Values of density and volume per atom obtained for crystals of space group Pmm2

The table below lists the density and volume per atom of 19 crystals of space group Pmm2, as calculated with PBE in VASP 6.6.1.

```
crystal	density (g/cm³)	volume per atom (Å³)
CsGeI2Br	4.41	40.65
Si4Sn3C	4.46	22.38
BaCaCd2Si2	4.55	27.85
In2SbP	5.08	31.25
Sn2SeS	5.38	26.90
Ga3InAs3N	5.42	21.54
BaSrTiSnO6	5.93	13.64
ZrVMo2Si4	6.01	15.41
HfTiMo2Si4	7.01	15.70
CoNiAsP	7.03	13.20
Nb2CN	7.83	11.23
Al2Cu3Ag3	7.89	14.95
Al3Cu3WMo	8.12	14.09
InAg5Sn2	8.95	20.67
Co4Ni2Cu5Pt	10.11	11.85
CuAuSnBi	10.57	23.10
ZrHf2MoN4	10.84	11.49
Ta3NbC4	12.20	11.63
TaW2MoC4	13.35	10.77
```

No crystal in the table exceeded CsGeI2Br in volume per atom (40.65 Å³), and none fell below TaW2MoC4 (10.77 Å³). The table showed a tendency for the volume per atom to be smaller in crystals where the density was higher. Compared with BaSrTiSnO6, CuAuSnBi had a higher density, 10.57 g/cm³ against 5.93 g/cm³, and yet a larger volume per atom, 23.10 Å³ against 13.64 Å³, contrary to the tendency. CuAuSnBi was the denser of the two even though its volume per atom was larger than that of BaSrTiSnO6. The reason was that its atoms were heavier on average, 147.1 u against 48.8 u. A further exception was InAg5Sn2: its density of 8.95 g/cm³ was higher than that of CoNiAsP (7.03 g/cm³), yet its volume per atom (20.67 Å³) was larger than the 13.20 Å³ found for CoNiAsP. Since density is the mean atomic mass divided by the volume per atom, the heavier atoms of InAg5Sn2 (111.4 u, compared with 55.9 u for CoNiAsP) accounted for its greater density, although its atoms occupied more room. For CsGeI2Br and Si4Sn3C, the density was close (4.41 g/cm³ and 4.46 g/cm³), whereas the volume per atom was not: 40.65 Å³ for CsGeI2Br and 22.38 Å³ for Si4Sn3C.